**Young's modulus, mean nearest-neighbour distance and density of crystals of space group Pmmm**

All values in the following table come from PET-OMat-S calculations in UPET and give the Young's modulus, mean nearest-neighbour distance and density of 13 crystals of space group Pmmm.

| crystal | Young's modulus (GPa) | mean nearest-neighbour distance (Å) | density (g/cm³) |
|---|---|---|---|
| Cs2Pb2I3Br3 | 19 | 3.318 | 4.51 |
| Al3CoRu2 | 263 | 2.542 | 7.29 |
| Fe2Co2Ni2PdPt | 230 | 2.566 | 10.90 |
| Rb2Ge2I3Cl3 | 27 | 2.968 | 3.67 |
| Sn2Pb2TeS3 | 55 | 2.991 | 6.44 |
| TaCoNiRu | 293 | 2.640 | 12.65 |
| NiIr | 309 | 2.498 | 16.20 |
| Co2PdPt | 222 | 2.644 | 13.02 |
| V2GePb | 108 | 2.708 | 9.11 |
| Cu3Ru | 146 | 2.494 | 9.69 |
| Cr3GeO8 | 216 | 1.919 | 4.98 |
| Y3Sc4InN8 | 284 | 2.338 | 5.38 |
| TiNbGe2 | 132 | 2.653 | 7.12 |

There is a general tendency for the Young's modulus to be lower in crystals whose mean nearest-neighbour distance is larger, with some exceptions. One exception to this is TaCoNiRu, which has a larger mean nearest-neighbour distance than Cr3GeO8 (2.640 Å against 1.919 Å), yet its Young's modulus of 293 GPa is higher than the 216 GPa of Cr3GeO8. Of all the crystals in the table, NiIr has the highest Young's modulus at 309 GPa, while Cs2Pb2I3Br3 has the lowest at 19 GPa. Calculations of this kind do not tell us whether all of these crystals can actually be made, and some of them exist only on paper.